For 10 crystals that contain beryllium, the table gives the elastic constant C44, transverse speed of sound and Young's modulus as calculated in VASP 6.6.1 at the PBEsol level.

| crystal | structure | C44 (GPa) | transverse speed of sound (km/s) | Young's modulus (GPa) |
|---|---|---|---|---|
| BeSnP2 | I-42d | 63 | 3.6 | 126.30 |
| BeCd2Se3 | I-4m2 | 25 | 2.0 | 55.94 |
| BeCd3Se2S2 | P3m1 | 15 | 1.9 | 49.19 |
| CsBe4P3 | P4/mmm | 40 | 3.7 | 105.28 |
| Be2Cd2TeSe3 | P3m1 | 17 | 2.0 | 58.62 |
| BeCl2 | P3_121 | 19 | 2.6 | 35.31 |
| Be5Co | F-43m | 147 | 6.2 | 321.64 |
| Be2Ge | antifluorite | 74 | 3.7 | 135.98 |
| Be5SeS4 | I-4m2 | 79 | 4.7 | 154.64 |
| Be2GeSnP4 | I-4 | 70 | 3.9 | 139.62 |

Of all entries, Be5Co has the highest transverse speed of sound (6.2 km/s) and BeCd3Se2S2 the lowest transverse speed of sound (1.9 km/s). Crystals with a higher transverse speed of sound mostly have a higher elastic constant C44 as well.

The tendency does not hold for CsBe4P3 and BeSnP2. Although CsBe4P3 has a higher transverse speed of sound (3.7 km/s against 3.6 km/s), its elastic constant C44 of 40 GPa is lower than the 63 GPa of BeSnP2. The mean transverse speed of sound is 2.0 km/s among the 3 crystals that contain cadmium and 4.1 km/s among the rest.